For 11 gallium-doped crystals, the substitution energy and density of states near the Fermi level were calculated with r2SCAN, using GPAW 26.7.0, and are collected in the table.

```
crystal      crystal structure                      defect  substitution energy (eV)  DOS within 0.4 eV of the Fermi level (states/eV per atom)
Si4GeC3                   Pmm2  Ga-doped, cell of 32 atoms                    -0.724                                                       0.07
CaSi2                     R-3m  Ga-doped, cell of 24 atoms                    -0.238                                                       0.13
WSi2                    I4/mmm  Ga-doped, cell of 27 atoms                     4.634                                                       0.17
Al3Pt2                   P-3m1  Ga-doped, cell of 45 atoms                     0.674                                                       0.18
Li2CdAu                Heusler  Ga-doped, cell of 32 atoms                     0.074                                                       0.28
Co3NiSi8                 Pm-3m  Ga-doped, cell of 24 atoms                     0.577                                                       0.30
V2AlC                 P6_3/mmc  Ga-doped, cell of 32 atoms                     0.051                                                       0.53
InAuSb2                   P3m1  Ga-doped, cell of 36 atoms                    -0.750                                                       0.55
CaHg                 CsCl type  Ga-doped, cell of 32 atoms                     0.288                                                       0.56
AlRe3                     Cmcm  Ga-doped, cell of 24 atoms                     0.297                                                       0.61
Ti3Co3SiGe2                P-6  Ga-doped, cell of 27 atoms                     0.408                                                       0.66
```

The substitution energy is highest for Ga-doped WSi2 and lowest for Ga-doped InAuSb2, with values of 4.634 eV and -0.750 eV respectively. Within this set, the substitution energy and the density of states near the Fermi level vary without a clear connection.

The defects are neutral, and their energies are given for atoms exchanged with the pure elements.